Calculated electron affinity and minimum direct gap for films with (110) faces

Computed values of the electron affinity and minimum direct gap are given for 12 films with (110) faces. We used PBE0@PBE within GPAW. The crystal structures were relaxed beforehand with r2SCAN.

```json
[
  {"crystal": "KCl(110)", "crystal structure": "CsCl type", "film": "13.2 Å", "electron affinity (eV)": 0.691, "minimum direct gap (eV)": 6.27},
  {"crystal": "RbBr(110)", "crystal structure": "rock salt", "film": "14.9 Å", "electron affinity (eV)": 1.115, "minimum direct gap (eV)": 5.62},
  {"crystal": "CaSe(110)", "crystal structure": "rock salt", "film": "10.4 Å", "electron affinity (eV)": 1.746, "minimum direct gap (eV)": 3.52},
  {"crystal": "SrSe(110)", "crystal structure": "rock salt", "film": "6.6 Å", "electron affinity (eV)": 2.071, "minimum direct gap (eV)": 2.68},
  {"crystal": "SiGe(110)", "crystal structure": "zinc blende", "film": "5.9 Å, H-capped", "electron affinity (eV)": 2.557, "minimum direct gap (eV)": 2.82},
  {"crystal": "ZnS(110)", "crystal structure": "zinc blende", "film": "7.6 Å", "electron affinity (eV)": 2.907, "minimum direct gap (eV)": 4.37},
  {"crystal": "SiGeO4(110)", "crystal structure": "C222_1", "film": "14.9 Å", "electron affinity (eV)": 3.007, "minimum direct gap (eV)": 7.03},
  {"crystal": "SiO2(110)", "crystal structure": "I-42d", "film": "10.6 Å", "electron affinity (eV)": 3.444, "minimum direct gap (eV)": 6.50},
  {"crystal": "AgGaS2(110)", "crystal structure": "I-42d", "film": "10.0 Å", "electron affinity (eV)": 3.639, "minimum direct gap (eV)": 3.59},
  {"crystal": "HfSnS4(110)", "crystal structure": "Imma", "film": "5.2 Å", "electron affinity (eV)": 4.086, "minimum direct gap (eV)": 3.03},
  {"crystal": "ZnF2(110)", "crystal structure": "rutile", "film": "13.6 Å", "electron affinity (eV)": 4.219, "minimum direct gap (eV)": 6.46},
  {"crystal": "GeO2(110)", "crystal structure": "I-42d", "film": "9.0 Å", "electron affinity (eV)": 4.917, "minimum direct gap (eV)": 5.00}
]
```

GeO2(110) has the largest electron affinity in the table, at 4.917 eV. KCl(110) has the smallest, at 0.691 eV. Knowing the electron affinity of a crystal here does not indicate its minimum direct gap in any clear way. The mean electron affinity is 3.789 eV over the 3 crystals that contain oxygen. It is 2.559 eV over the remaining crystals.